This entry covers 8 crystals of space group Pmm2. Their band gaps come from PBE+U calculations run in Quantum ESPRESSO. The crystal structures were relaxed with PBE before these calculations. The mean atomic mass in the table is not a calculated result. It follows directly from the formula.

```
crystal       band gap (eV)  mean atomic mass (u)
Ca2ZrTiO6              3.34                 31.52
BaSrZr2O6              3.24                 50.34
SrTi2PbO6              2.81                 48.65
CaTi2PbO6              2.65                 43.90
BaTi2PbO6              2.39                 53.63
ZrTiGe2O6              1.68                 38.03
ZnBe2CdTeSe3           0.96                 70.04
Be2Cd2TeSe3            0.81                 75.92
```

Crystals with a larger band gap mostly have a lower mean atomic mass. BaSrZr2O6 does not fit this tendency. Its band gap is larger than that of ZrTiGe2O6 (3.24 eV against 1.68 eV), yet its mean atomic mass is higher (50.34 u against 38.03 u).